Results for crystals of space group R-3m: formation energy, volume per atom and net spin moment per atom

For 7 crystals of space group R-3m, the formation energy, volume per atom and net spin moment per atom were calculated with PBE+U using VASP. The results are given in the table below. The values of mean atomic mass were taken from the formulas and were not part of the computed results.

```
crystal      formation energy (eV/atom)  volume per atom (Å³)  mean atomic mass (u)  net moment per atom (μB)
MnPbO2                            -1.53                  14.6                 73.53                     0.000
Li2TaMn3O8                        -2.40                  11.4                 34.83                     0.000
SrV4O11                           -2.47                  14.2                 29.21                     0.000
Na2CaCo2F8                        -2.88                  15.2                 27.38                     0.462
K2LiV3F12                         -3.21                  16.0                 25.89                     0.333
Cs2TiMn3F12                       -3.25                  18.3                 39.25                     0.278
Cs4Mg3CoF12                       -3.28                  16.5                 44.57                     0.150
```

Among these crystals, the formation energy reached its maximum of -1.53 eV/atom for MnPbO2 and its minimum of -3.28 eV/atom for Cs4Mg3CoF12. On the whole, the formation energy and the volume per atom moved in opposite directions: crystals whose formation energy was higher mostly had a smaller volume per atom. Compared with Li2TaMn3O8, MnPbO2 had a higher formation energy (-1.53 eV/atom against -2.40 eV/atom) but a larger volume per atom (14.6 Å³ against 11.4 Å³), contrary to the trend. A mean formation energy of -2.13 eV/atom was found for the 3 crystals that contain oxygen, against -3.15 eV/atom for the others. These calculations did not establish whether every crystal listed can be synthesised. Some are known only as hypothetical structures.